For 11 crystals of space group P6_3/m, the lattice parameter c, volume per atom, maximum zone-centre phonon frequency without LO shift and formation energy were calculated with PBEsol using the unnamed code, and the results are given below.

| crystal | c (Å) | volume per atom (Å³) | max. phonon at Γ, no LO shift (cm⁻¹) | formation energy (eV/atom) |
|---|---|---|---|---|
| Si3As3N | 3.83 | 20.128 | 832 | −0.04 |
| Ge3Sb4 | 4.36 | 32.563 | 212 | 0.27 |
| Si3P4 | 3.65 | 21.239 | 533 | 0.08 |
| Sn3N4 | 3.44 | 16.577 | 761 | 0.22 |
| Sn3P4 | 4.07 | 28.789 | 373 | 0.26 |
| Si3As4 | 3.89 | 24.463 | 406 | 0.21 |
| BaMo3Te3 | 4.56 | 25.056 | 259 | −0.62 |
| Si3N4 | 2.91 | 10.467 | 1040 | −1.22 |
| Ge3N4 | 3.08 | 12.386 | 890 | −0.16 |
| Ti4Al3 | 4.49 | 15.960 | 353 | −0.34 |
| Si3Sb4 | 4.31 | 31.380 | 336 | 0.39 |

The highest formation energy was found for Si3Sb4, at 0.39 eV/atom. The lowest formation energy belonged to Si3N4, at −1.22 eV/atom. A higher formation energy generally went together with a larger volume per atom. One exception was Sn3N4: its formation energy was higher than that of BaMo3Te3 (0.22 eV/atom against −0.62 eV/atom), yet its volume per atom was smaller (16.577 Å³ against 25.056 Å³).